### Maximum zone-centre phonon frequency without LO shift, formation energy and lattice parameter a of crystals of space group P3m1 that contain nitrogen

Computed with r2SCAN (VASP): maximum zone-centre phonon frequency without LO shift, formation energy and lattice parameter a for 7 crystals of space group P3m1 that contain nitrogen.

| crystal | max. phonon at Γ, no LO shift (cm⁻¹) | formation energy (eV/atom) | a (Å) |
|---|---|---|---|
| YGaN2 | 645.63 | −1.0300 | 3.54 |
| MgSnN2 | 673.85 | −0.4148 | 3.42 |
| Ga3InN4 | 724.10 | −0.4782 | 3.27 |
| ScAl2GaN4 | 796.90 | −1.4190 | 3.22 |
| GaAlN2 | 722.74 | −1.1773 | 3.15 |
| MgSiN2 | 1057.92 | −1.0423 | 3.08 |
| GaBN2 | 1055.53 | −0.5877 | 2.89 |

Crystals with a larger lattice parameter a mostly have a lower maximum zone-centre phonon frequency without LO shift. Ga3InN4 and GaAlN2 go against this: Ga3InN4 has the larger lattice parameter a (3.27 Å vs 3.15 Å), yet its maximum zone-centre phonon frequency without LO shift is higher (724.10 cm⁻¹ vs 722.74 cm⁻¹). The largest lattice parameter a belongs to YGaN2 (3.54 Å) and the smallest to GaBN2 (2.89 Å).